**Crystals that contain chlorine: band gap, mean nearest-neighbour distance and density**

The table lists the band gap, mean nearest-neighbour distance and density of 7 crystals that contain chlorine, calculated with rev-vdW-DF2 in CP2K 2026.2. The mean atomic mass is obtained from the formula alone and is not an outcome of the calculations.

| crystal | band gap (eV) | mean atomic mass (u) | mean nearest-neighbour distance (Å) | density (g/cm³) |
|---|---|---|---|---|
| HfTiCl8 (P-1) | 2.35 | 51.00 | 2.32 | 3.297 |
| Rb2PtCl6 (Fm-3m) | 1.60 | 64.30 | 2.61 | 3.956 |
| CuCl (zinc blende) | 0.31 | 49.50 | 2.34 | 4.192 |
| NbSbI4Cl4 (Imm2) | 0.29 | 86.41 | 2.61 | 4.351 |
| Cd4AsPCl2 (P1) | 0.16 | 78.30 | 2.56 | 4.477 |
| TaAsCl (R3m) | 0.00 | 97.11 | 2.59 | 8.093 |
| GaCuCl4 (Cmmm) | 0.00 | 45.84 | 2.42 | 3.599 |

No crystal in the table exceeds the density of TaAsCl, which is 8.093 g/cm³, and none falls below that of HfTiCl8, which is 3.297 g/cm³. There is a general tendency for the mean atomic mass to be higher where the density is higher. Compare CuCl (density 4.192 g/cm³, mean atomic mass 49.50 u) with HfTiCl8 (density 3.297 g/cm³, mean atomic mass 51.00 u). The density is higher for CuCl, but the mean atomic mass is lower, contrary to the tendency. Compared with CuCl, HfTiCl8 has heavier atoms and nevertheless a lower density. This is explained by the volume per atom, which is 25.69 Å³ for HfTiCl8 and 19.61 Å³ for CuCl. In the ratio of mass to volume, the volume difference dominates.